We calculate the ionisation energy and mean nearest-neighbour distance of 10 sheets that contain platinum with PBE+D3(BJ) in GPAW 26.7.0 and collect the values in the table below.

| crystal | form | ionisation energy (eV) | mean nearest-neighbour distance (Å) |
|---|---|---|---|
| PtO2 | 4 layers | 6.9 | 2.042 |
| PdPtS4 | single layer | 6.3 | 2.389 |
| HfPt2S6 | 2 layers | 6.0 | 2.423 |
| HfPtS4 | single layer | 6.0 | 2.447 |
| PtSnS4 | 4 layers | 5.9 | 2.430 |
| Pt2SnSe6 | single layer | 5.4 | 2.538 |
| PtS2 | 4 layers | 5.3 | 2.394 |
| Pt3Se4S2 | 2 layers | 5.0 | 2.459 |
| PtSeS | 3 layers | 5.0 | 2.449 |
| PtSe2 | 2 layers | 4.8 | 2.518 |

Pt2SnSe6 has the largest mean nearest-neighbour distance in the table, 2.538 Å, and PtO2 the smallest, 2.042 Å. In most pairs of crystals, the one with the higher ionisation energy has the smaller mean nearest-neighbour distance.

HfPtS4 breaks the pattern relative to PtS2. Its ionisation energy is higher (6.0 eV against 5.3 eV), and still its mean nearest-neighbour distance is larger (2.447 Å against 2.394 Å). The tendency fails again for Pt2SnSe6 against PtSeS. With 5.4 eV, Pt2SnSe6 has a higher ionisation energy than PtSeS with 5.0 eV, while its mean nearest-neighbour distance, 2.538 Å, is larger than the 2.449 Å of PtSeS.